The table lists the mean nearest-neighbour distance and band gap of 8 films that contain indium, calculated with r2SCAN in the unnamed plane-wave code.

| crystal | crystal structure | film | mean nearest-neighbour distance (Å) | band gap (eV) |
|---|---|---|---|---|
| GaInO3(0001) | R-3 | 18.8 Å | 1.9814 | 2.341 |
| In6PN5(10-10) | P31m | 10.9 Å | 2.1506 | 0.602 |
| In4Sb2PN(11-20) | – | 8 Å, N at the surface | 2.4017 | 0.000 |
| InCu4Ag2Sn(100) | – | 9 Å, In at the surface | 2.6572 | 0.000 |
| InMo3Te3(0001) | P6_3/m | 4.6 Å | 2.7075 | 0.000 |
| In4CuAg(100) | I422 | 6.8 Å | 2.7149 | 0.000 |
| In4Sb2AsP(11-20) | – | 8 Å, As at the surface | 2.7523 | 0.000 |
| InBi(010) | Immm | 15.5 Å | 3.0733 | 0.000 |

Crystals with a larger mean nearest-neighbour distance tend to have a smaller band gap. The mean nearest-neighbour distance ranges from 1.9814 Å for GaInO3(0001) to 3.0733 Å for InBi(010).